The table lists formation energy, volume per atom and density for 12 crystals of space group Amm2, calculated with PBEsol in VASP 6.6.1. The mean atomic mass column comes from the chemical formula, not from the calculations.

```
crystal       formation energy (eV/atom)  mean atomic mass (u)  volume per atom (Å³)  density (g/cm³)
Na2TaNbO6                         −2.478                 41.58                  16.6              4.2
SrZrSi2                           −0.487                 58.75                  21.9              4.4
Ga3InN4                           −0.417                 47.50                  12.4              6.4
W3TeO12                           −1.869                 54.44                  13.8              6.6
Ba3PbO4                           −2.302                 85.40                  20.0              7.1
Cd2Pb4TeSe4S                      −0.435                127.43                  27.1              7.8
CuAuO4                             0.050                 54.09                  10.9              8.2
CaCdPtSn                          −0.699                116.57                  21.9              8.8
ZrHfPb2O6                         −2.607                 78.01                  14.2              9.1
HfNb3CN3                          −1.288                 63.91                  10.9              9.8
Pd3Pt2RuSi3                       −0.663                 99.42                  14.1             11.7
PtIrRuMo3                         −0.148                129.37                  14.6             14.7
```

In this set, formation energy does not follow density in any clear way. CuAuO4 has the highest formation energy, 0.050 eV/atom. ZrHfPb2O6 has the lowest, −2.607 eV/atom. Mean formation energy: −1.841 eV/atom for the 5 crystals that contain oxygen, −0.591 eV/atom for the rest.